# Maximum gap near the Fermi level, change in volume per atom, distance to the site's neighbours and substitution energy of point defects in crystals that contain germanium

Calculations with r2SCAN in VASP 6.6.1 provide the maximum gap near the Fermi level, change in volume per atom, distance to the site's neighbours and substitution energy of the 10 point defects in crystals that contain germanium shown in the table below.

```json
[
  {"crystal": "Si3Ge3N8", "crystal structure": "R3", "defect": "Bi-doped, cell of 28 atoms", "max. gap near the Fermi level (eV)": 1.2, "change in volume (%)": 4.93, "mean distance to neighbours (Å)": 2.1565, "substitution energy (eV)": 4.9},
  {"crystal": "Si2GeN4", "crystal structure": "Imma", "defect": "S-doped, cell of 28 atoms", "max. gap near the Fermi level (eV)": 1.5, "change in volume (%)": 5.25, "mean distance to neighbours (Å)": 2.2117, "substitution energy (eV)": 4.3},
  {"crystal": "Si4Ge3Sn", "crystal structure": "Cm", "defect": "Sb-doped, cell of 32 atoms", "max. gap near the Fermi level (eV)": 0.5, "change in volume (%)": 0.15, "mean distance to neighbours (Å)": 2.6115, "substitution energy (eV)": 0.6},
  {"crystal": "Si3Ge2", "crystal structure": "R-3m", "defect": "P-doped, cell of 30 atoms", "max. gap near the Fermi level (eV)": 0.6, "change in volume (%)": -0.77, "mean distance to neighbours (Å)": 2.3671, "substitution energy (eV)": 0.5},
  {"crystal": "SiGe", "crystal structure": "Cm", "defect": "Al-doped, cell of 36 atoms", "max. gap near the Fermi level (eV)": 0.6, "change in volume (%)": 0.67, "mean distance to neighbours (Å)": 2.4378, "substitution energy (eV)": 0.5},
  {"crystal": "SiGeO4", "crystal structure": "Cmmm", "defect": "N-doped, cell of 24 atoms", "max. gap near the Fermi level (eV)": 2.2, "change in volume (%)": 1.00, "mean distance to neighbours (Å)": 1.8613, "substitution energy (eV)": 4.4},
  {"crystal": "GeCS4", "crystal structure": "I-4", "defect": "In-doped, cell of 30 atoms", "max. gap near the Fermi level (eV)": 2.1, "change in volume (%)": 1.75, "mean distance to neighbours (Å)": 2.4831, "substitution energy (eV)": 0.4},
  {"crystal": "Mg2Ge", "crystal structure": "antifluorite", "defect": "Sn-doped, cell of 48 atoms", "max. gap near the Fermi level (eV)": 0.4, "change in volume (%)": 1.20, "mean distance to neighbours (Å)": 2.8474, "substitution energy (eV)": 0.4},
  {"crystal": "ZnGeO3", "crystal structure": "R3c", "defect": "Ga-doped, cell of 40 atoms", "max. gap near the Fermi level (eV)": 2.1, "change in volume (%)": 1.96, "mean distance to neighbours (Å)": 1.9471, "substitution energy (eV)": 0.7},
  {"crystal": "Si5Ge9", "crystal structure": "R3m", "defect": "P-doped, cell of 42 atoms", "max. gap near the Fermi level (eV)": 0.4, "change in volume (%)": -0.31, "mean distance to neighbours (Å)": 2.3958, "substitution energy (eV)": 0.7}
]
```

The distance to the site's neighbours and the substitution energy move in opposite directions in most cases, though not in every pair of crystals. One departure concerns S-doped Si2GeN4 and Ga-doped ZnGeO3. With a distance to the site's neighbours of 2.2117 Å, S-doped Si2GeN4 exceeds Ga-doped ZnGeO3 (1.9471 Å), while its substitution energy, at 4.3 eV, is higher than that of Ga-doped ZnGeO3, at 0.7 eV. At the extremes of the table are Sn-doped Mg2Ge, whose distance to the site's neighbours of 2.8474 Å is the largest distance to the site's neighbours listed, and N-doped SiGeO4, whose distance to the site's neighbours of 1.8613 Å is the smallest distance to the site's neighbours. These defects are neutral. In each case the energy is for atoms exchanged with the pure elements.